The table lists the band gaps of 9 crystals of space group P2_1, which I calculated with WC in SIESTA. The crystal structures had been relaxed with PBE before these calculations. I list the mean atomic mass for reference. It comes from the formula, not from the calculations.

```
crystal    mean atomic mass (u)  band gap (eV)
PdPtSiGe                 100.55           0.00
FePtSi2                   76.77           0.00
NiPdSi2                   55.32           0.00
Al2GaSbN2                 45.58           0.68
YAlGaN3                   37.94           2.37
YScAlN3                   33.81           2.13
Al2GaPN2                  30.45           2.59
YAlBN3                    28.12           1.44
TiP2O7                    22.18           2.73
```

The band gap and the mean atomic mass tend to run against each other: a larger band gap mostly comes with a lower mean atomic mass. An exception to this tendency: YAlGaN3 has a band gap of 2.37 eV, above the 1.44 eV of YAlBN3, but its mean atomic mass (37.94 u) is higher than that of YAlBN3 (28.12 u).